The table gives the effective electron mass, formation energy and band gap calculated for 13 crystals that contain chlorine. The calculations were performed with the unnamed plane-wave code at the PBEsol level.

| crystal | structure | electron mass (mₑ) | formation energy (eV/atom) | band gap (eV) |
|---|---|---|---|---|
| Rb3Mo2Cl9 | P6_3/mmc | 2.1 | -1.458 | 0.646 |
| Ca2Cl3F | Pmn2_1 | 0.9 | -2.785 | 4.644 |
| Cs2PtCl6 | Fm-3m | 0.8 | -1.358 | 1.951 |
| Ca2ClF3 | R3m | 0.6 | -3.548 | 5.957 |
| Cs2Ba2Br3Cl3 | Pmm2 | 0.4 | -2.228 | 4.205 |
| Na2Li2AgBr2Cl3 | Imm2 | 0.4 | -1.477 | 2.829 |
| Cs6Cl4O | R-3c | 0.4 | -1.783 | 2.262 |
| Cs6BrCl3O | R-3c | 0.4 | -1.757 | 2.245 |
| Cs2CuBiCl6 | Fm-3m | 0.4 | -1.382 | 0.853 |
| CsK3I2Cl2 | I4/mmm | 0.4 | -1.775 | 4.241 |
| Na5BrCl4 | I4/mmm | 0.4 | -1.811 | 4.635 |
| Cs12Br5Cl3O2 | R32 | 0.4 | -1.727 | 2.151 |
| Rb4Br3Cl | Im-3m | 0.3 | -1.859 | 4.196 |

Crystals with a higher formation energy tend to have a smaller band gap. Contrary to this tendency, Cs2PtCl6 has a higher formation energy than Rb3Mo2Cl9 (-1.358 eV/atom against -1.458 eV/atom), while its band gap is larger (1.951 eV against 0.646 eV).

The trend is not followed by Na2Li2AgBr2Cl3 and Cs6BrCl3O either. With -1.477 eV/atom, Na2Li2AgBr2Cl3 has the higher formation energy of the two (compared with -1.757 eV/atom for Cs6BrCl3O), but its band gap of 2.829 eV is larger than that of Cs6BrCl3O, 2.245 eV. The band gap ranges from 0.646 eV for Rb3Mo2Cl9 to 5.957 eV for Ca2ClF3.

The band gaps obtained with PBEsol are usually underestimated relative to measurement.